We calculate the formation energy and lattice parameter a of 7 crystals of space group I-42m that contain selenium with PBEsol, running CP2K, and collect the results in this table. The mean atomic mass does not come from the calculations. It follows directly from the formula.

```
crystal,formation energy (eV/atom),mean atomic mass (u),a (Å)
AlCd2AgSe4,-0.565,84.44,6.04
LiAlCd2Se4,-0.807,71.83,6.02
Rb3NbSe4,-0.961,83.15,7.33
ZrHf2TiSe8,-1.010,93.99,6.43
CdCu2GeSe4,-0.296,78.50,5.78
Zr3TiSe8,-1.032,79.44,6.48
AlCd2AuSe4,-0.495,95.58,5.99
```

At 7.33 Å, the lattice parameter a of Rb3NbSe4 is the largest in the table. CdCu2GeSe4 sits at the other end with 5.78 Å. In most cases, a crystal whose lattice parameter a is larger has a lower formation energy. The tendency does not hold for AlCd2AgSe4 and LiAlCd2Se4. Although AlCd2AgSe4 has a larger lattice parameter a (6.04 Å, against 6.02 Å for LiAlCd2Se4), its formation energy of -0.565 eV/atom is higher than the -0.807 eV/atom of LiAlCd2Se4.